Volume per atom, formation energy and density of crystals that contain zirconium

Here we look at 12 crystals that contain zirconium. Their volume per atom, formation energy and density were calculated with PBE+D3(BJ) in GPAW and are given in the table.

| crystal | volume per atom (Å³) | formation energy (eV/atom) | density (g/cm³) |
|---|---|---|---|
| ZrHfF8 (P2) | 12.422 | −3.666 | 5.637 |
| ZrTe2O8 (P-3m1) | 17.031 | −1.451 | 4.205 |
| ZrW2S6 (P3m1) | 18.410 | −1.066 | 6.527 |
| ZrSiTe (P4/nmm) | 20.578 | −0.899 | 6.641 |
| ZrW3Se8 (P-6m2) | 20.777 | −0.668 | 8.489 |
| ZrPtSe2S2 (P2/m) | 21.214 | −0.883 | 6.632 |
| ZrS2 (P6_3/mmc) | 21.459 | −1.501 | 4.007 |
| ZrS2 (I4_1/amd) | 22.705 | −1.583 | 3.787 |
| ZrHfTiSe6 (P312) | 22.953 | −1.254 | 6.362 |
| ZrGe2SnSe8 (Pmm2) | 23.884 | −0.374 | 5.718 |
| ZrPtTe2Se2 (Pm) | 23.943 | −0.724 | 8.085 |
| ZrTeSe (P6_3mc) | 26.738 | −0.995 | 6.165 |

The density spans from 3.787 g/cm³ for ZrS2 (I4_1/amd) to 8.489 g/cm³ for ZrW3Se8. On the whole, the formation energy goes up with the density: where the density is higher, the formation energy tends to be higher too.

The tendency does not hold everywhere. Compare ZrSiTe and ZrGe2SnSe8: the density is 6.641 g/cm³ for ZrSiTe and 5.718 g/cm³ for ZrGe2SnSe8, while the formation energy is −0.899 eV/atom for ZrSiTe and −0.374 eV/atom for ZrGe2SnSe8, so the formation energy of ZrSiTe is lower. ZrHfF8 and ZrS2 (P6_3/mmc) are another exception: ZrHfF8 has the higher density (5.637 g/cm³ against 4.007 g/cm³), yet its formation energy is lower, at −3.666 eV/atom compared with −1.501 eV/atom. If we split the table, the 6 crystals that contain selenium come to a mean density of 6.909 g/cm³, compared with 5.134 g/cm³ for the others. Compare ZrHfF8 and ZrGe2SnSe8. Their densities are close, at 5.637 g/cm³ and 5.718 g/cm³, while the formation energy is −3.666 eV/atom for ZrHfF8 and −0.374 eV/atom for ZrGe2SnSe8.